# Calculated substitution energy and change in volume per atom of point defects in crystals that contain boron

The table lists 7 point defects in crystals that contain boron with their substitution energy and change in volume per atom. All values were calculated with rev-vdW-DF2 in VASP 6.6.1.

```
crystal  crystal structure                      defect  substitution energy (eV)  change in volume (%)
BP                P6_3/mmc   C-doped, cell of 36 atoms                      1.42                  -1.2
BN                   P-6m2  Sn-doped, cell of 36 atoms                      6.77                  18.1
BSbN2                P-3m1   O-doped, cell of 32 atoms                     -3.00                  -1.3
AlB3N4                  Pm  Hg-doped, cell of 32 atoms                      6.49                   5.3
GaBP2                  R3m  Cd-doped, cell of 28 atoms                      1.76                   1.0
BAs               P6_3/mmc  Si-doped, cell of 48 atoms                      0.54                  -1.2
AlBN2                   Cm   C-doped, cell of 32 atoms                      3.93                   1.4
```

The substitution energy ranges from -3.00 eV for O-doped BSbN2 to 6.77 eV for Sn-doped BN. The change in volume per atom mostly rises with the substitution energy. Crystals with a higher substitution energy usually show a larger change in volume per atom. Defect energies are given for neutral defects. The reference for exchanged atoms is the pure elements.